Values: mean nearest-neighbour distance and band gap of 9 films with (11-20) faces, obtained from PBE calculations run in Quantum ESPRESSO.

| crystal | crystal structure | film | mean nearest-neighbour distance (Å) | band gap (eV) |
|---|---|---|---|---|
| MgPb3(11-20) | P-6m2 | 3.5 Å | 3.1936 | 0.000 |
| InAgAu3(11-20) | P3m1 | 9.2 Å | 2.7870 | 0.000 |
| ScTlS2(11-20) | P6_3/mmc | 3.8 Å | 2.6185 | 2.607 |
| Zr2NiPtSn2(11-20) | R3m | 4.4 Å | 2.5522 | 0.252 |
| AlGa3Sb2As2(11-20) | P3m1 | 6.3 Å | 2.5212 | 0.498 |
| Sr2N(11-20) | R-3m | 3.9 Å | 2.3638 | 0.000 |
| PbSb2O6(11-20) | P-31m | 8.1 Å | 2.0218 | 2.274 |
| YAlO3(11-20) | R-3c | 5.3 Å | 1.9295 | 3.924 |
| LiAlO2(11-20) | R-3m | 5.7 Å | 1.8540 | 3.513 |

Crystals with a larger mean nearest-neighbour distance mostly have a smaller band gap. Compare ScTlS2(11-20) and Sr2N(11-20): the mean nearest-neighbour distance is 2.6185 Å against 2.3638 Å, so larger for ScTlS2(11-20), but the band gap of ScTlS2(11-20), 2.607 eV, is larger than the 0.000 eV of Sr2N(11-20).